## Maximum gap near the Fermi level and substitution energy of point defects in crystals that contain tin, calculated

This memo covers 10 point defects in crystals that contain tin. For each, maximum gap near the Fermi level and substitution energy were calculated with r2SCAN+rVV10, using VASP 6.6.1.

```
crystal,crystal structure,defect,max. gap near the Fermi level (eV),substitution energy (eV)
Sn2Sb2Te4S,P-3m1,"Se-doped, cell of 36 atoms",0.219,-0.3
SnTeSe,–,"Fe-doped, sheet, cell of 24 atoms",0.243,1.1
SnSb2Te2Se2,R3m,"Al-doped, cell of 28 atoms",0.292,-0.1
Si3Ge4Sn,P-43m,"Sb-doped, cell of 32 atoms",0.427,0.7
Ge4SnTe4Se,R3m,"As-doped, cell of 30 atoms",0.429,0.4
GeSnBi4Te8,C2/m,"Sb-doped, cell of 28 atoms",0.457,0.8
GeSnSeS,Pm,"Ga-doped, cell of 32 atoms",0.606,0.2
Mg2ZnSn5O8,Pmm2,"Sb-doped, cell of 32 atoms",0.887,3.7
SnS2,CdI2 type,"Ni-doped, cell of 27 atoms",0.968,1.2
HfSnS4,P-3m1,"Al-doped, cell of 24 atoms",1.139,3.6
```

The substitution energy ranges from -0.3 eV for Se-doped Sn2Sb2Te4S to 3.7 eV for Sb-doped Mg2ZnSn5O8. In most cases, a higher substitution energy goes with a larger maximum gap near the Fermi level.

Fe-doped SnTeSe and Ga-doped GeSnSeS go against this. Fe-doped SnTeSe has the higher substitution energy (1.1 eV against 0.2 eV), yet its maximum gap near the Fermi level is smaller: 0.243 eV against 0.606 eV. Grouped by whether they contain tellurium: mean substitution energy is 0.4 eV for the 5 that do and 1.9 eV for those that do not. Note on defects: neutral charge, with atoms exchanged with the pure elements.